A look at surface energy and mean nearest-neighbour distance in films with (110) faces

The following table brings together 9 films with (110) faces, with surface energy and mean nearest-neighbour distance for each, as calculated with PET-OMat-S in the program UPET 0.3.1.

| crystal | crystal structure | film | surface energy (J/m²) | mean nearest-neighbour distance (Å) |
|---|---|---|---|---|
| LiAg(110) | CsCl type | 13.5 Å | 0.6 | 2.730 |
| ZrPtGe(110) | half-Heusler | 6.5 Å | 1.7 | 2.612 |
| NiPd(110) | P4/mmm | 9.4 Å | 1.8 | 2.580 |
| Al2CoNi(110) | P4/mmm | 4.1 Å | 1.8 | 2.481 |
| CrAl(110) | P4/nmm | 12.6 Å | 1.9 | 2.473 |
| Fe(110) | bcc | 5.9 Å | 2.6 | 2.455 |
| RuMoSi(110) | half-Heusler | 8.1 Å | 2.3 | 2.448 |
| GaP(110) | zinc blende | 11.6 Å | 0.7 | 2.362 |
| AlP(110) | zinc blende | 3.9 Å | 0.7 | 2.305 |

Knowing the surface energy of a crystal here says little about its mean nearest-neighbour distance, as the two do not follow each other in any clear way. Of all the crystals listed, Fe(110) has the highest surface energy, namely 2.6 J/m², and LiAg(110) the lowest, namely 0.6 J/m².